For each of 10 gallium vacancies in crystals that contain gallium, the table gives the defect formation energy, maximum shift of a host atom and outward shift of the neighbours as calculated with PET-OMat-S in UPET 0.3.1.

```
crystal      crystal structure                                                       defect  defect formation energy (eV)  max. shift of a host atom (Å)  mean outward shift of neighbours (Å)
AlGa3In2N6                  Cm                   Ga vacancy (site 3 of 3), cell of 23 atoms                          6.95                           0.26                                  0.19
Sc2GaInN4                 Cmmm                                 Ga vacancy, cell of 31 atoms                          4.31                           0.22                                  0.18
MgAlGaO4                  Imma                                 Ga vacancy, cell of 27 atoms                          8.62                           0.19                                  0.17
Ga2FeSe4                 P-42m                                 Ga vacancy, cell of 27 atoms                          2.06                           0.19                                 -0.11
AlGa3P4                   Pmm2                   Ga vacancy (site 2 of 2), cell of 31 atoms                          4.46                           0.11                                 -0.11
AlGa4Sb3As2                R3m                   Ga vacancy (site 1 of 4), cell of 29 atoms                          2.52                           0.43                                 -0.15
AlGa2Sb3                  P3m1                   Ga vacancy (site 2 of 2), cell of 23 atoms                          2.09                           0.37                                 -0.21
YGa2                    P6/mmm                                 Ga vacancy, cell of 23 atoms                          0.51                           0.22                                 -0.22
Ga5InAs5P                 P3m1                   Ga vacancy (site 5 of 5), cell of 35 atoms                          1.79                           2.18                                 -0.59
Ga2TeSe                      –  Ga vacancy (next to 1 Ga and 3 Se), sheet, cell of 35 atoms                          1.85                           1.78                                 -0.63
```

Where the outward shift of the neighbours is larger, the defect formation energy is mostly higher too. The Ga vacancy in YGa2 and the Ga vacancy in Ga2TeSe run against this: the Ga vacancy in YGa2 has the larger outward shift of the neighbours (-0.22 Å against -0.63 Å), yet its defect formation energy is lower, 0.51 eV against 1.85 eV. Splitting the table, the 5 crystals that contain aluminium give a mean defect formation energy of 4.93 eV, and the rest give 2.10 eV.

The pure elements serve as the reservoir for exchanged atoms, and all defects are neutral.